This table lists the density and volume per atom of 18 crystals that contain indium, which I calculated with PBE in the unnamed code. Note on the mean atomic mass: it is derived from the formula, not from the calculations.

| crystal | structure | mean atomic mass (u) | density (g/cm³) | volume per atom (Å³) |
|---|---|---|---|---|
| In3As | P4/mmm | 105 | 6.65 | 26.20 |
| InO5 | F-43m | 32 | 5.54 | 9.73 |
| In2S | P-4m2 | 87 | 5.14 | 28.16 |
| Ga2InN3 | P6/mmm | 49 | 4.32 | 18.99 |
| In3Cu | P6_3/mmc | 102 | 7.14 | 23.71 |
| Sr2In | P6/mmm | 97 | 4.58 | 35.08 |
| GaIn3P4 | P-4m2 | 67 | 4.47 | 24.99 |
| In2CuO4 | I4/mmm | 51 | 7.08 | 11.96 |
| NaInSe | P-6m2 | 72 | 2.81 | 42.68 |
| InSb5 | P6/mmm | 121 | 3.90 | 51.41 |
| InAs3 | I4/mmm | 85 | 6.46 | 21.81 |
| ZnInCdAgSe4 | P1 | 90 | 5.34 | 27.84 |
| In2SbSe3 | P4/mmm | 98 | 3.42 | 47.64 |
| Al5InSb6 | P-4m2 | 82 | 4.36 | 31.12 |
| In2W | I4/mmm | 138 | 11.38 | 20.11 |
| In8H | P2/m | 102 | 6.63 | 25.57 |
| GaInTe3 | P6mm | 113 | 4.15 | 45.40 |
| InSb | P1 | 118 | 6.84 | 28.73 |

The volume per atom is largest for InSb5, at 51.41 Å³, and smallest for InO5, at 9.73 Å³. I see a tendency for crystals with a higher density to have a smaller volume per atom, with some exceptions. Compare InSb with Ga2InN3. With 6.84 g/cm³ against 4.32 g/cm³, InSb has a higher density, yet its volume per atom of 28.73 Å³ is larger than the 18.99 Å³ of Ga2InN3. The heavier atoms of InSb explain why it is denser than Ga2InN3 despite taking up more volume per atom. Their mean mass is 118 u, while that of Ga2InN3 is 49 u. Because density is mean atomic mass divided by volume per atom, this is the whole reason.